Calculations with PBE in Quantum ESPRESSO gave the degree of spin polarisation near the Fermi level, maximum atomic spin moment and density of states near the Fermi level of the 14 crystals that contain copper listed here.

\begin{tabular}{lrrrr}
\hline
crystal & structure & degree of spin polarisation (\%) & max. spin moment of an atom (μB) & DOS within 0.2 eV of the Fermi level (states/eV per atom) \\
\hline
V6CoCu & P-6m2 & 2.77 & 0.70 & 1.52 \\
Cr6CoCu & P-6m2 & 15.83 & 0.76 & 1.49 \\
Ni5Cu3 & I4/mmm & 58.27 & 0.47 & 1.27 \\
CoNiCu & Imm2 & 73.09 & 1.79 & 1.18 \\
NiCuIr & P3m1 & 18.49 & 0.56 & 1.17 \\
Ti3Al2Cu & P2/m & 8.42 & 0.30 & 1.02 \\
CoNiCuSn & P2\_1/m & 51.45 & 1.34 & 0.97 \\
CoNi2Cu2 & R3m & 62.47 & 1.76 & 0.96 \\
CoCuAg & P2\_1/m & 67.27 & 1.81 & 0.85 \\
CoCu2Ag3 & P4mm & 58.00 & 1.77 & 0.74 \\
ZnCuO2 & P3m1 & 44.31 & 0.49 & 0.61 \\
Co2Cu2Ag & R-3m & 44.49 & 1.78 & 0.54 \\
CoCu & P-3m1 & 39.94 & 1.73 & 0.52 \\
K2FeCuF6 & P4/mmm & 64.15 & 3.68 & 0.30 \\
\hline
\end{tabular}

Crystals with a larger maximum atomic spin moment tended to have a higher degree of spin polarisation near the Fermi level as well. Compared with Ni5Cu3, CoCu had a larger maximum atomic spin moment, 1.73 μB against 0.47 μB, but a lower degree of spin polarisation near the Fermi level, 39.94 % against 58.27 %, contrary to the tendency.